The table lists the outward shift of the neighbours and maximum shift of a host atom of 10 point defects in crystals that contain aluminium, as calculated at the PET-OMAD-S level with UPET.

```
crystal    crystal structure                                                                        defect  mean outward shift of neighbours (Å)  max. shift of a host atom (Å)
Al3SbAs2                Imm2                                           Al-on-Sb antisite, cell of 30 atoms                                 -0.10                          0.432
Al3AsP2                 Imm2                           Al vacancy (next to 2 As and 2 P), cell of 29 atoms                                 -0.21                          0.332
Al2BiSb                   Pm                             Sb-on-Al antisite (site 6 of 6), cell of 24 atoms                                  0.22                          0.235
Al4CuRu               P4/mmm                                           Ru-on-Cu antisite, cell of 24 atoms                                  0.01                          0.118
ScAl2InN4               P2/m                             Sc-on-Al antisite (site 1 of 2), cell of 32 atoms                                  0.08                          0.090
Ti2AlMo              Heusler                                                  Al vacancy, cell of 31 atoms                                 -0.08                          0.076
Be4AlCu                 Imm2  Be-on-Al antisite, −4.5% biaxial strain in the (110) plane, cell of 36 atoms                                 -0.04                          0.058
Ti2AlGa                 Cmmm                                                  Al vacancy, cell of 31 atoms                                 -0.02                          0.043
Ti4AlCdC2              P-6m2                                           Al-on-Cd antisite, cell of 32 atoms                                 -0.01                          0.029
GaAlAs2                P-4m2                                           Al-on-Ga antisite, cell of 64 atoms                                  0.00                          0.003
```

- The largest maximum shift of a host atom in the table is found for the Al-on-Sb antisite in Al3SbAs2 (0.432 Å), and the smallest for the Al-on-Ga antisite in GaAlAs2 (0.003 Å).
- No systematic dependence of the maximum shift of a host atom on the outward shift of the neighbours can be discerned from these data.
- The 3 crystals that contain arsenic have a mean maximum shift of a host atom of 0.256 Å, while the mean for the others is 0.093 Å.